Comparing films that contain oxygen by mean nearest-neighbour distance and ionisation energy

Using SIESTA and vdW-DF-C09, we calculated the mean nearest-neighbour distance and ionisation energy for 6 films that contain oxygen, and the table shows the results.

\begin{tabular}{lrrrr}
\hline
crystal & crystal structure & film & mean nearest-neighbour distance (Å) & ionisation energy (eV) \\
\hline
LaCuSeO(100) & P4/nmm & 6.0 Å & 2.3552 & 3.5 \\
LaTaO4(010) & P2/c & 17.0 Å & 1.9948 & 6.7 \\
Lu2O3(10-11) & P-3m1 & 8.1 Å & 2.1956 & 5.5 \\
NaClO3(001) & P2\_1/m & 18.7 Å & 1.7222 & 6.6 \\
LaYO3(010) & P2\_1/m & 3.7 Å & 2.1888 & 4.5 \\
MgZnO2(110) & P4/mmm & 8.6 Å & 2.1163 & 4.6 \\
\hline
\end{tabular}

Here ionisation energy and mean nearest-neighbour distance pull in opposite directions. Where the ionisation energy is higher, the mean nearest-neighbour distance is usually smaller. The trend does not hold for LaTaO4(010) and NaClO3(001). With 6.7 eV against 6.6 eV, LaTaO4(010) is the one whose ionisation energy is higher, but its mean nearest-neighbour distance is larger (1.9948 Å against 1.7222 Å). LaCuSeO(100) has the largest mean nearest-neighbour distance in the table, at 2.3552 Å, and NaClO3(001) the smallest, at 1.7222 Å.